For 6 single layers we calculated the effective electron mass and band gap with PBEsol, using FLEUR, and the results are collected in the following table. The crystal structures had been relaxed with PBE before these calculations.

```
crystal    electron mass (mₑ)  band gap (eV)
ScSnSbTe4               0.193          0.604
PtS2                    0.380          1.732
HfS2                    0.420          1.204
PI3                     0.431          2.023
AsI3                    0.451          2.214
CdHgBr4                 0.468          2.124
```

The band gap and the effective electron mass mostly rise together here. Not every pair fits. PtS2 has a band gap of 1.732 eV and HfS2 one of 1.204 eV, so the band gap of PtS2 is larger, but the effective electron mass of PtS2 is smaller: 0.380 mₑ, compared with 0.420 mₑ for HfS2.